### Computed ionisation energy and band gap for a set of sheets that contain oxygen

The table below lists the ionisation energy and band gap of 6 sheets that contain oxygen. All values were calculated with LDA in SIESTA. A different method, rev-vdW-DF2, had been used to relax the crystal structures before these calculations were made.

| crystal | form | ionisation energy (eV) | band gap (eV) |
|---|---|---|---|
| WO2F2 | 3 layers | 8.751 | 2.2 |
| NiPO3 | 2 layers | 7.274 | 0.3 |
| PbC2O4 | single layer | 6.033 | 2.9 |
| GeSiO3 | 2 layers | 5.656 | 3.2 |
| HfSnO3 | 2 layers | 5.122 | 2.6 |
| SnO | 4 layers | 4.328 | 0.4 |

The highest ionisation energy in the table is found for WO2F2 (8.751 eV), and the lowest ionisation energy for SnO (4.328 eV). If the ionisation energy and the band gap of the crystals are compared, no clear pattern is found.